**Results for silver vacancies: outward shift of the neighbours and defect formation energy**

This table contains 9 silver vacancies together with their outward shift of the neighbours and defect formation energy. None of the values were taken from elsewhere, since I calculated all of them with PET-MAD-S 1.6 in UPET 0.3.1.

<table>
<tr><th>crystal</th><th>crystal structure</th><th>defect</th><th>mean outward shift of neighbours (Å)</th><th>defect formation energy (eV)</th></tr>
<tr><td>CuAg11Sn4</td><td>Fmm2</td><td>Ag vacancy (site 4 of 5), cell of 31 atoms</td><td>-0.040</td><td>0.4</td></tr>
<tr><td>CdAg</td><td>CsCl type</td><td>Ag vacancy, cell of 31 atoms</td><td>-0.128</td><td>0.3</td></tr>
<tr><td>GaAgSbCl</td><td>R3m</td><td>Ag vacancy, cell of 27 atoms</td><td>0.049</td><td>-0.3</td></tr>
<tr><td>AgW3</td><td>Cu3Au type</td><td>Ag vacancy, cell of 31 atoms</td><td>-0.030</td><td>4.4</td></tr>
<tr><td>Ag5Pb2O6</td><td>P-31m</td><td>Ag vacancy (6-fold site), cell of 25 atoms</td><td>0.068</td><td>0.5</td></tr>
<tr><td>Al2AgPd</td><td>Heusler</td><td>Ag vacancy, cell of 31 atoms</td><td>-0.155</td><td>-0.4</td></tr>
<tr><td>InAgS2</td><td>Fdd2</td><td>Ag vacancy, −1% biaxial strain in the (110) plane, cell of 31 atoms</td><td>-0.179</td><td>0.7</td></tr>
<tr><td>LiMg3Ag4</td><td>Im-3m</td><td>Ag vacancy, cell of 31 atoms</td><td>-0.062</td><td>0.7</td></tr>
<tr><td>AgPb</td><td>CsCl type</td><td>Ag vacancy, cell of 31 atoms</td><td>-0.103</td><td>-0.4</td></tr>
</table>

I could not find any clear relation between the defect formation energy and the outward shift of the neighbours in this table. I found the largest outward shift of the neighbours for the Ag vacancy in Ag5Pb2O6, at 0.068 Å, while the smallest belongs to the Ag vacancy in InAgS2, at -0.179 Å.

For the defects, which are neutral, the energies are calculated with the pure elements as the source and sink of atoms.